# Computed density, formation energy and mean nearest-neighbour distance for crystals that contain gold

This memo covers 9 crystals that contain gold. Their density, formation energy and mean nearest-neighbour distance come from PBE calculations run in the unnamed code and are given in the table that follows. The mean atomic mass follows from the formula, so it does not depend on the method used.

| crystal | structure | mean atomic mass (u) | density (g/cm³) | formation energy (eV/atom) | mean nearest-neighbour distance (Å) |
|---|---|---|---|---|---|
| Au3W5 | Im-3m | 189 | 18.8 | 0.639 | 2.787 |
| Au5W3 | Im-3m | 192 | 18.6 | 0.727 | 2.815 |
| CuAu6 | R-3m | 178 | 17.1 | -0.002 | 2.814 |
| Ag3Au3Sn2 | Amm2 | 144 | 12.2 | -0.052 | 2.927 |
| Ni2AuSn | Pm-3m | 108 | 12.0 | -0.050 | 2.652 |
| Zr5AuSn3 | P6_3/mcm | 112 | 8.5 | -0.599 | 2.923 |
| Al5Au4Sn3 | P-42m | 107 | 8.3 | -0.279 | 2.689 |
| LiAu2Sb2 | I4/mmm | 129 | 8.3 | -0.080 | 2.953 |
| Y3Au3Se5S | R3 | 107 | 6.5 | -1.043 | 2.672 |

The density spans a range from 6.5 g/cm³ for Y3Au3Se5S up to 18.8 g/cm³ for Au3W5. Sorting by formation energy and by density gives broadly similar orders, since crystals with a higher formation energy tend to have a higher density. A counterexample: LiAu2Sb2 (formation energy -0.080 eV/atom, density 8.3 g/cm³) and Zr5AuSn3 (formation energy -0.599 eV/atom, density 8.5 g/cm³). The formation energy of LiAu2Sb2 is higher, yet its density is lower.